We report here the band gap and maximum zone-centre phonon frequency without LO shift of 9 crystals that contain lanthanum. Each value comes from a PBEsol calculation run in VASP.

\begin{tabular}{lrr}
\hline
crystal & band gap (eV) & max. phonon at Γ, no LO shift (cm⁻¹) \\
\hline
La3ScC (Pm-3m) & 0.0 & 143.60 \\
LaYS3 (P3m1) & 2.0 & 288.23 \\
LaBi2ClO4 (P4/mmm) & 1.1 & 506.19 \\
LaHfN2 (R-3m) & 0.0 & 570.27 \\
LaAl6 (Pm-3m) & 0.0 & 587.02 \\
LaScO3 (P-3m1) & 2.9 & 623.08 \\
LaZn2SbO6 (R-3) & 2.7 & 659.72 \\
LaScAl2O6 (R32) & 3.8 & 760.55 \\
Ba2LaNbO6 (Fm-3m) & 3.1 & 802.24 \\
\hline
\end{tabular}

Among the entries, 5 contain oxygen. Their mean band gap is 2.7 eV, compared with 0.5 eV for the rest. There is a general tendency for the maximum zone-centre phonon frequency without LO shift to be higher in crystals whose band gap is larger. Against this trend, LaYS3 has a larger band gap than LaAl6 (2.0 eV versus 0.0 eV), and still the maximum zone-centre phonon frequency without LO shift of LaYS3 is lower: 288.23 cm⁻¹ against 587.02 cm⁻¹.